# Crystals with the rock-salt structure, minimum direct gaps

This table lists the minimum direct gaps of 10 crystals with the rock-salt structure, which I calculated with LDA (VWN) in FLEUR. The geometries were relaxed with PBE in a separate step before I ran these calculations. The column with the mean atomic mass comes from the formulas, not from the calculations.

| crystal | minimum direct gap (eV) | mean atomic mass (u) |
|---|---|---|
| ZnO | 1.9 | 40.69 |
| MgO | 4.4 | 20.15 |
| RbF | 5.2 | 52.23 |
| NaF | 5.8 | 20.99 |
| BaTe | 1.9 | 132.47 |
| MgS | 3.4 | 28.18 |
| PbTe | 0.7 | 167.40 |
| PbSe | 0.3 | 143.09 |
| BaSe | 2.1 | 108.15 |
| CaSe | 2.9 | 59.52 |

As a rule, the mean atomic mass is lower where the minimum direct gap is larger, though not in every case. RbF has a larger minimum direct gap than MgS (5.2 eV against 3.4 eV), yet its mean atomic mass is higher (52.23 u against 28.18 u). In this table NaF reaches the largest minimum direct gap, 5.8 eV, while PbSe has the smallest minimum direct gap, 0.3 eV.